## The density of states near the Fermi level, work function and maximum atomic spin moment of films that contain cobalt from calculation

For 9 films that contain cobalt, the density of states near the Fermi level, work function and maximum atomic spin moment listed in the table are results of calculations carried out with SIESTA at the WC level. All crystals were first relaxed at the PBEsol level, and these structures were then used throughout.

```
crystal        crystal structure    film  DOS within 0.2 eV of the Fermi level (states/eV per atom)  work function (eV)  max. spin moment of an atom (μB)
CoNi4(001)                  C2/m   5.2 Å                                                      1.527               4.420                              1.69
CoRh(10-10)            NiAs type   4.5 Å                                                      1.319               4.925                              1.89
CoNi(110)                 P4/mmm   6.9 Å                                                      1.292               4.570                              1.87
GaCo3(0001)             P6_3/mmc   4.0 Å                                                      1.229               4.708                              1.58
Co2C(100)                   Pnnm   8.6 Å                                                      0.963               4.389                              0.93
AlCoCu(110)                 I4mm   4.0 Å                                                      0.935               4.421                              1.16
CoCu(001)                   P2/m  18.2 Å                                                      0.867               4.998                              1.69
VAlCo2(110)              Heusler   8.0 Å                                                      0.827               4.600                              0.38
LaCo2As2(101)             I4/mmm   7.5 Å                                                      0.758               4.251                              0.01
```

The largest maximum atomic spin moment in the set belongs to CoRh(10-10) (1.89 μB), and the smallest to LaCo2As2(101) (0.01 μB). Taken together, the entries show the maximum atomic spin moment growing with the density of states near the Fermi level in most cases, so that a higher density of states near the Fermi level mostly goes with a larger maximum atomic spin moment. One pair that goes against it is Co2C(100) and CoCu(001). Although Co2C(100) has the higher density of states near the Fermi level, 0.963 states/eV per atom compared with 0.867 states/eV per atom, its maximum atomic spin moment of 0.93 μB is smaller than the 1.69 μB of CoCu(001).